**Work function and density of states near the Fermi level across films that contain nickel**

For 11 films that contain nickel we calculated the work function and density of states near the Fermi level with PBE in Quantum ESPRESSO 7.5, and the table collects those values.

```
crystal        crystal structure                     film  work function (eV)  DOS within 0.2 eV of the Fermi level (states/eV per atom)
Ni3Pt(111)            Cu3Au type                    8.4 Å                 5.2                                                      1.667
TaAl2Ni(100)               I-4m2                    5.7 Å                 4.3                                                      0.736
TaNi3(100)                  Pmmn                    8.5 Å                 4.8                                                      0.709
NiS2(001)                   Pnma                   11.1 Å                 5.1                                                      0.677
SrNi2As2(101)             I4/mmm                   11.6 Å                 4.4                                                      0.666
NiCu4(001)                  C2/m                   10.9 Å                 4.5                                                      0.498
AlNi(110)                      –  10 Å, Al at the surface                 4.8                                                      0.494
AlNi2Sb(100)              Pmn2_1                    7.7 Å                 4.5                                                      0.478
Ni2PI(010)                    Cm                    3.7 Å                 4.7                                                      0.432
Ni4Si3Ge(001)                  –  11 Å, Ge at the surface                 4.5                                                      0.406
NiSi(001)                  P2_13                   11.3 Å                 4.7                                                      0.364
```

For work function and density of states near the Fermi level, there's no clear pattern across the table. For density of states near the Fermi level, the two ends are Ni3Pt(111) at 1.667 states/eV per atom and NiSi(001) at 0.364 states/eV per atom.